## A comparison of elastic constant C12, maximum zone-centre phonon frequency without LO shift and density across crystals that contain tantalum

Calculations with PET-OMAD-S in UPET provide the elastic constant C12, maximum zone-centre phonon frequency without LO shift and density of the 11 crystals that contain tantalum shown in the table below.

<table>
<tr><th>crystal</th><th>C12 (GPa)</th><th>max. phonon at Γ, no LO shift (cm⁻¹)</th><th>density (g/cm³)</th></tr>
<tr><td>HfTaN (P31m)</td><td>132.60</td><td>569.47</td><td>14.8</td></tr>
<tr><td>Ti2TaW3 (P3m1)</td><td>169.93</td><td>289.56</td><td>14.3</td></tr>
<tr><td>Hf4TaC5 (R-3m)</td><td>122.27</td><td>679.56</td><td>13.3</td></tr>
<tr><td>ZrTaN2 (P-3m1)</td><td>126.11</td><td>716.40</td><td>11.0</td></tr>
<tr><td>ZrTaSi (P4/nmm)</td><td>184.54</td><td>346.26</td><td>9.3</td></tr>
<tr><td>Ta2Al5Pt (P4/mmm)</td><td>154.88</td><td>335.98</td><td>9.1</td></tr>
<tr><td>TaNbP2 (R-3m)</td><td>131.15</td><td>383.21</td><td>8.8</td></tr>
<tr><td>Ta2WSi3C6 (P3m1)</td><td>121.24</td><td>810.68</td><td>8.1</td></tr>
<tr><td>ZrTi2Ta2Si5 (R3m)</td><td>82.20</td><td>401.03</td><td>6.8</td></tr>
<tr><td>Li2TaVSe6 (R3)</td><td>25.81</td><td>334.43</td><td>5.9</td></tr>
<tr><td>Cs2TaBiS6 (Fm-3m)</td><td>17.05</td><td>409.47</td><td>5.2</td></tr>
</table>

The table shows a broad tendency for the elastic constant C12 to follow the density: where the density is higher, the elastic constant C12 is usually higher too. HfTaN departs from this trend. Its density is higher than that of ZrTaSi (14.8 g/cm³ against 9.3 g/cm³), yet its elastic constant C12 is lower (132.60 GPa against 184.54 GPa). The density ranges from 5.2 g/cm³ for Cs2TaBiS6 to 14.8 g/cm³ for HfTaN.

A calculation of this type says nothing about whether a given crystal can be made, and some of those listed here exist only on paper.